For 8 crystals of space group Cm, the table shows the longitudinal speed of sound, Debye temperature, maximum zone-centre phonon frequency without LO shift and effective electron mass. These were obtained from PBEsol calculations in GPAW.

| crystal | longitudinal speed of sound (km/s) | elastic Debye temperature (K) | max. phonon at Γ, no LO shift (cm⁻¹) | electron mass (mₑ) |
|---|---|---|---|---|
| Al2InBiP2 | 4.716 | 293.55 | 430.69 | 0.071 |
| AlGa3SbAs3 | 4.838 | 315.10 | 341.26 | 0.041 |
| In4AsP3 | 4.588 | 277.45 | 320.54 | 0.034 |
| Al2GaInSb4 | 4.164 | 248.86 | 309.70 | 0.036 |
| Cd4Te2SeS | 3.440 | 177.86 | 259.13 | 0.057 |
| Ge3Te2S | 3.859 | 265.37 | 222.92 | 0.182 |
| ZnCd3Se4 | 3.703 | 198.58 | 197.66 | 0.062 |
| Zn5HgTe6 | 3.570 | 205.54 | 189.58 | 0.066 |

The maximum zone-centre phonon frequency without LO shift is highest for Al2InBiP2, with 430.69 cm⁻¹. It is lowest for Zn5HgTe6, with 189.58 cm⁻¹. The longitudinal speed of sound and the maximum zone-centre phonon frequency without LO shift tend to rise together. Where the longitudinal speed of sound is higher, the maximum zone-centre phonon frequency without LO shift is mostly higher too. ZnCd3Se4 does not fit the pattern when set beside Cd4Te2SeS. Its longitudinal speed of sound is higher (3.703 km/s against 3.440 km/s). Its maximum zone-centre phonon frequency without LO shift is lower (197.66 cm⁻¹ against 259.13 cm⁻¹). If only the 3 crystals that contain aluminium are counted, the mean maximum zone-centre phonon frequency without LO shift is 360.55 cm⁻¹. The other crystals give a mean of 237.97 cm⁻¹.